Below you will find 9 crystals of three elements, together with their minimum direct gaps. These numbers were calculated using VASP and evGW@r2SCAN. The crystal structures used here had already been relaxed with r2SCAN+D3(BJ), which is a different method. The mean atomic mass is fixed by the formula alone, so it does not depend on the calculations.

```
crystal  structure  mean atomic mass (u)  minimum direct gap (eV)
In2TeSe        R3m                   109                      1.0
Ga2TeSe        R3m                    87                      1.6
Al2TeSe        R3m                    65                      2.6
TeH3C4      P2_1/c                    22                      4.0
H2C7S6         P-1                    19                      3.2
H3SeC4      P2_1/c                    16                      4.6
H2C7O6         P-1                    12                      5.2
H3C4S       P2_1/c                    10                      5.0
H3C4O       P2_1/c                     8                      5.8
```

The minimum direct gap ranges from 1.0 eV for In2TeSe up to 5.8 eV for H3C4O. As a rule, crystals with a larger minimum direct gap have a lower mean atomic mass, though there are exceptions. Not every pair follows this. The mean atomic mass of TeH3C4 (22 u) is higher than that of H2C7S6 (19 u), even though TeH3C4 has a larger minimum direct gap, 4.0 eV against 3.2 eV. The series Al2TeSe 2.6 eV, Ga2TeSe 1.6 eV, In2TeSe 1.0 eV changes just one element, going down a group of the periodic table. At each step, the minimum direct gap decreases.